This table shows the mean nearest-neighbour distance, elastic constant C44 and shear modulus of 11 crystals of space group I-4m2. None of the values is measured: all were calculated in MACE with MACE-MPA-0.

```
crystal     mean nearest-neighbour distance (Å)  C44 (GPa)  shear modulus (GPa)
AlB2N3                                   1.6552        206                176.4
LaFePtSi2                                2.5669         76                 68.5
NbMnN                                    2.0920         76                 78.2
CaCoNiP2                                 2.4039         71                 66.9
TiNbSiGeO8                               1.7651         59                 73.1
GdYSi4                                   2.5814         40                 36.2
BaNiCuP2                                 2.5104         36                 35.8
SrVNiAs2                                 2.6080         24                 27.6
Mg3Hg2Se5                                2.6342         23                 15.5
Cd3Se2S                                  2.6422         20                 13.1
CdHgTeSe                                 2.7620         20                 13.2
```

- The mean nearest-neighbour distance and the shear modulus tend to move in opposite directions: where the mean nearest-neighbour distance is larger, the shear modulus is mostly lower.
- We should not read too much into this tendency. For LaFePtSi2 the mean nearest-neighbour distance is 2.5669 Å and for CaCoNiP2 it is 2.4039 Å, so LaFePtSi2 has the larger mean nearest-neighbour distance. Its shear modulus, however, is higher, at 68.5 GPa against 66.9 GPa.
- The mean nearest-neighbour distance of CdHgTeSe, 2.7620 Å, is the largest in the table, while that of AlB2N3, 1.6552 Å, is the smallest.